# Defect formation energy, maximum gap near the Fermi level and maximum shift of a host atom of nitrogen vacancies in crystals that contain nitrogen

The table below lists the defect formation energy, maximum gap near the Fermi level and maximum shift of a host atom of 9 nitrogen vacancies in crystals that contain nitrogen, all calculated with PBE in VASP.

\begin{tabular}{lrrrrr}
\hline
crystal & crystal structure & defect & defect formation energy (eV) & max. gap near the Fermi level (eV) & max. shift of a host atom (Å) \\
\hline
Sc3AlN4 & Pm-3m & N vacancy (next to 6 Sc), cell of 31 atoms & 3.7 & 0.6 & 0.06 \\
GdInN2 & R-3m & N vacancy, cell of 27 atoms & 2.3 & 0.8 & 0.07 \\
Y2ScAlN4 & R-3m & N vacancy (next to 3 Sc and 3 Y), cell of 31 atoms & 3.6 & 0.4 & 0.08 \\
Sc5InN6 & C2/m & N vacancy (next to 6 Sc), cell of 23 atoms & 3.7 & 0.4 & 0.08 \\
Ga3NO3 & R-3m & N vacancy, cell of 27 atoms & 3.1 & 0.9 & 0.10 \\
SiGe5N8 & Pm & N vacancy (site 5 of 8), cell of 27 atoms & 2.3 & 0.4 & 0.14 \\
GaIn5N6 & P3m1 & N vacancy (site 1 of 6), cell of 35 atoms & 1.6 & 0.2 & 0.18 \\
GaInN2 & R3m & N vacancy (next to 3 Ga and 1 In), cell of 27 atoms & 2.1 & 1.3 & 0.32 \\
Sc2Al3InN6 & Amm2 & N vacancy (site 5 of 6), cell of 23 atoms & 2.5 & 0.8 & 0.67 \\
\hline
\end{tabular}

Of all the crystals here, the N vacancy in GaIn5N6 has the smallest maximum gap near the Fermi level, 0.2 eV, and the N vacancy in GaInN2 the largest, 1.3 eV. There is no clear trend linking maximum shift of a host atom to maximum gap near the Fermi level among these crystals. Note on the defects: they are neutral, and atoms are exchanged with the pure elements in the energies.